**Calculated band gap and formation energy of crystals that contain arsenic**

Here are 9 crystals that contain arsenic with their band gap and formation energy. Every value comes from a PW91 calculation run in GPAW.

\begin{tabular}{lrr}
\hline
crystal & band gap (eV) & formation energy (eV/atom) \\
\hline
Ga3AlAs4 (P-43m) & 0.501 & -0.3926 \\
Tl2SnAs2S6 (P-3) & 0.969 & -0.3186 \\
GaInAsP (P3m1) & 0.000 & -0.2998 \\
Li2AsPSe4 (P1) & 0.610 & -0.5552 \\
Al2AsP (Pmm2) & 1.425 & -0.5994 \\
Al3InAs4 (P-43m) & 1.148 & -0.4486 \\
GaAlAs2 (P-4m2) & 0.836 & -0.4380 \\
BAs (wurtzite) & 1.168 & -0.0144 \\
Ga2AsP (R3m) & 0.650 & -0.3777 \\
\hline
\end{tabular}

No crystal in the table exceeds the formation energy of BAs, at -0.0144 eV/atom, and none falls below that of Al2AsP, at -0.5994 eV/atom. There is no clear trend linking band gap and formation energy among these crystals. The band gap barely differs between Al3InAs4 (1.148 eV) and BAs (1.168 eV), but the formation energy clearly does, at -0.4486 eV/atom and -0.0144 eV/atom. Averaged over the 4 crystals that contain aluminium, the formation energy is -0.4697 eV/atom. Averaged over all the others, it is -0.3131 eV/atom.